Density, mean nearest-neighbour distance and formation energy of crystals that contain carbon

The table below gives density, mean nearest-neighbour distance and formation energy for 17 crystals that contain carbon, all calculated with rVV10 using the unnamed code.

| crystal | structure | density (g/cm³) | mean nearest-neighbour distance (Å) | formation energy (eV/atom) |
|---|---|---|---|---|
| ScC | rock salt | 3.64 | 2.3504 | -0.27 |
| GeSn5C4 | P3m1 | 6.22 | 2.2736 | 0.76 |
| NbSi4Ge2C3 | P3m1 | 4.37 | 2.1030 | 0.12 |
| TiSi2SnC2 | P3m1 | 4.65 | 2.0906 | 0.13 |
| SiC | zinc blende | 3.14 | 1.9027 | -0.27 |
| CdCN2 | R-3m | 4.65 | 1.5275 | -0.01 |
| Sb2H2C9S2Cl2 | P-1 | 2.78 | 1.4933 | 0.16 |
| H2C6S2I2O | P-1 | 3.12 | 1.4388 | -0.03 |
| PbH22C16Br6N2F2 | P-1 | 2.64 | 1.3423 | -0.36 |
| H2C7O6 | P-1 | 2.00 | 1.2831 | -0.27 |
| H5C9SClO | P-1 | 1.75 | 1.2760 | -0.20 |
| GeH9C3I | P2_1/m | 2.28 | 1.2691 | -0.25 |
| CuH12C4N20Cl2 | P4nc | 2.00 | 1.2413 | -0.03 |
| MgH6C2 | P2_1/c | 1.17 | 1.2231 | -0.16 |
| H7C14N2Cl | P-1 | 1.55 | 1.2092 | -0.02 |
| H8SeC13 | P2/c | 1.73 | 1.1988 | -0.02 |
| H5C5N3O | P-1 | 1.56 | 1.1548 | -0.22 |

Of all entries, GeSn5C4 has the highest density, at 6.22 g/cm³, and MgH6C2 has the lowest, at 1.17 g/cm³. Crystals with a higher density mostly have a larger mean nearest-neighbour distance as well, though not in every case.

TiSi2SnC2 does not fit the trend. Compared with ScC, its density is higher (4.65 g/cm³ against 3.64 g/cm³), while its mean nearest-neighbour distance is smaller (2.0906 Å against 2.3504 Å). I also found H8SeC13 and MgH6C2 going against it. With 1.73 g/cm³ against 1.17 g/cm³, H8SeC13 has a higher density than MgH6C2, while its mean nearest-neighbour distance of 1.1988 Å is smaller than that of MgH6C2, which is 1.2231 Å.